Table entries give the density of states near the Fermi level and mean nearest-neighbour distance for 11 crystals of space group I4/mmm that contain silicon. These values come from PBE calculations carried out in GPAW 26.7.0.

\begin{tabular}{lrr}
\hline
crystal & DOS within 0.2 eV of the Fermi level (states/eV per atom) & mean nearest-neighbour distance (Å) \\
\hline
CaAu2Si2 & 0.3 & 2.626 \\
WSi2 & 0.1 & 2.616 \\
YPt2Si2 & 0.6 & 2.559 \\
YOs2Si2 & 0.6 & 2.558 \\
YPd2Si2 & 0.5 & 2.552 \\
LuIr2Si2 & 0.3 & 2.531 \\
YNi2Si2 & 0.6 & 2.458 \\
ZrFe2Si2 & 0.8 & 2.388 \\
ScCo2Si2 & 0.5 & 2.382 \\
HfCo2Si2 & 0.5 & 2.373 \\
Co2NiSi6 & 0.3 & 2.319 \\
\hline
\end{tabular}

The mean nearest-neighbour distance ranges from 2.319 Å for Co2NiSi6 to 2.626 Å for CaAu2Si2. The density of states near the Fermi level and the mean nearest-neighbour distance appear to vary independently of each other within this set. The series YNi2Si2 2.458 Å, YPd2Si2 2.552 Å, YPt2Si2 2.559 Å shows the mean nearest-neighbour distance increasing steadily as one element moves down its group.